We begin with a table of 6 crystals of space group R-3m that contain nitrogen. It shows the density, band gap, lattice parameter a and effective hole mass of each crystal, calculated in CP2K with optB88-vdW.

\begin{tabular}{lrrrr}
\hline
crystal & density (g/cm³) & band gap (eV) & a (Å) & hole mass (mₑ) \\
\hline
HfGeN2 & 8.92 & 0.5 & 3.26 & 0.274 \\
ScInN2 & 6.33 & 1.0 & 3.27 & 0.427 \\
ZrNCl & 4.49 & 1.7 & 3.62 & 0.918 \\
CaCN2 & 2.28 & 3.5 & 3.69 & 0.835 \\
ZrIN & 5.93 & 0.7 & 3.76 & 0.706 \\
SrCN2 & 3.05 & 3.1 & 3.98 & 0.867 \\
\hline
\end{tabular}

In most cases, a crystal whose density is higher has a band gap that is smaller. The tendency does not hold for every pair. Compare ScInN2 and ZrIN: ScInN2 has the higher density (6.33 g/cm³ against 5.93 g/cm³), while its band gap is larger (1.0 eV against 0.7 eV).